Calculated density, mean nearest-neighbour distance and density of states near the Fermi level for crystals that contain oxygen

This brief covers 12 crystals that contain oxygen. Their density, mean nearest-neighbour distance and density of states near the Fermi level were calculated with TM, run in VASP 6.6.1.

| crystal | structure | density (g/cm³) | mean nearest-neighbour distance (Å) | DOS within 0.2 eV of the Fermi level (states/eV per atom) |
|---|---|---|---|---|
| LiO | zinc blende | 1.8 | 1.89 | 1.841 |
| CoPdO2 | R-3m | 8.0 | 1.93 | 0.152 |
| NiPdO2 | R-3m | 7.7 | 1.95 | 0.629 |
| LiO | rock salt | 2.4 | 2.00 | 1.246 |
| Ca2VO4 | I4/mmm | 3.9 | 2.02 | 0.313 |
| LuCuO3 | cubic perovskite | 9.1 | 2.03 | 0.203 |
| LaWO4 | Cmmm | 7.4 | 2.03 | 0.402 |
| Sr2VO4 | I4/mmm | 5.2 | 2.10 | 0.332 |
| Ba2FePbO6 | Fm-3m | 7.5 | 2.14 | 0.105 |
| Ba2ScTiO6 | Fm-3m | 5.6 | 2.17 | 0.673 |
| Ba2ScSnO6 | Fm-3m | 6.1 | 2.25 | 0.787 |
| CdO | rock salt | 8.1 | 2.36 | 0.242 |

On the whole, the density falls as the density of states near the Fermi level rises. For NiPdO2 and Ca2VO4 the order is different: NiPdO2 has the higher density of states near the Fermi level (0.629 states/eV per atom versus 0.313 states/eV per atom), while its density (7.7 g/cm³) is higher than that of Ca2VO4 (3.9 g/cm³). Of all the entries, LiO (zinc blende) has the highest density of states near the Fermi level, at 1.841 states/eV per atom. The lowest density of states near the Fermi level, 0.105 states/eV per atom, is found for Ba2FePbO6.